# Computed product of resistivity and mean free path, maximum zone-centre phonon frequency without LO shift, minimum optical phonon frequency and mean nearest-neighbour distance of selected crystals that contain manganese

Below are the product of resistivity and mean free path, maximum zone-centre phonon frequency without LO shift, minimum optical phonon frequency and mean nearest-neighbour distance of 9 crystals that contain manganese. The values are results of PBEsol calculations carried out with VASP 6.6.1.

| crystal | resistivity × mean free path (×10⁻¹⁶ Ω m²) | max. phonon at Γ, no LO shift (cm⁻¹) | min. optical phonon at Γ (cm⁻¹) | mean nearest-neighbour distance (Å) |
|---|---|---|---|---|
| MnPtSb (half-Heusler) | 17.9 | 180.6 | 169.2 | 2.6586 |
| MnPd (P4/mmm) | 10.3 | 222.2 | 198.9 | 2.6680 |
| MnPt (P4/mmm) | 9.5 | 226.2 | 181.6 | 2.6782 |
| MnNiSb (half-Heusler) | 15.4 | 241.6 | 185.0 | 2.5200 |
| MnCo3 (P4/mmm) | 8.5 | 267.2 | 210.4 | 2.4180 |
| MnFe3 (P4/mmm) | 7.2 | 294.4 | 207.8 | 2.4052 |
| MnNi3 (Cu3Au type) | 7.2 | 299.8 | 221.3 | 2.4780 |
| MnCo2Si (Heusler) | 12.7 | 327.1 | 264.6 | 2.4074 |
| MnFe2Co (P3m1) | 4.6 | 330.8 | 155.3 | 2.3805 |

Of all crystals in the table, MnPtSb has the largest product of resistivity and mean free path, at 17.9 ×10⁻¹⁶ Ω m². MnFe2Co has the smallest, at 4.6 ×10⁻¹⁶ Ω m². A larger product of resistivity and mean free path usually goes together with a lower maximum zone-centre phonon frequency without LO shift in this table. MnCo2Si has a larger product of resistivity and mean free path than MnCo3 (12.7 ×10⁻¹⁶ Ω m² against 8.5 ×10⁻¹⁶ Ω m²), but its maximum zone-centre phonon frequency without LO shift is higher (327.1 cm⁻¹ against 267.2 cm⁻¹).